Calculated minimum direct gap, Young's modulus and maximum zone-centre phonon frequency without LO shift for crystals that contain silicon

Here are minimum direct gap, Young's modulus and maximum zone-centre phonon frequency without LO shift for 12 crystals that contain silicon. Every value was calculated with PBEsol, using the unnamed plane-wave code.

```
crystal	structure	minimum direct gap (eV)	Young's modulus (GPa)	max. phonon at Γ, no LO shift (cm⁻¹)
Si7Ge	Pmm2	0.54	148	500.93
ZrSiO4	P2	4.78	32	1064.58
HfTiSi2S8	I-4m2	1.13	118	597.75
Hf3Si3N8	P-6	2.31	110	959.28
Zn3CdSiSnO8	R3m	1.07	82	747.31
La2CdSiO6	R-3	4.14	120	712.91
HfSi4C5	I-4	1.91	270	801.97
Lu2Si2O7	P2_1/m	5.01	168	1033.10
Tl2HgSiTe4	I-42m	0.37	30	320.81
MgBeSi2As4	I-4	1.05	98	478.03
SiO2	P3_221	6.01	83	1134.29
SnSiO4	C2	2.58	32	1131.21
```

SiO2 has the highest maximum zone-centre phonon frequency without LO shift here (1134.29 cm⁻¹), and Tl2HgSiTe4 the lowest (320.81 cm⁻¹). Mostly, the crystals with a larger minimum direct gap also show a higher maximum zone-centre phonon frequency without LO shift. Compare La2CdSiO6 with Hf3Si3N8: La2CdSiO6 has the larger minimum direct gap, 4.14 eV against 2.31 eV, while its maximum zone-centre phonon frequency without LO shift of 712.91 cm⁻¹ is lower than the 959.28 cm⁻¹ of Hf3Si3N8. Splitting the table, the 6 crystals that contain oxygen average 970.57 cm⁻¹ in maximum zone-centre phonon frequency without LO shift, and the others 609.79 cm⁻¹.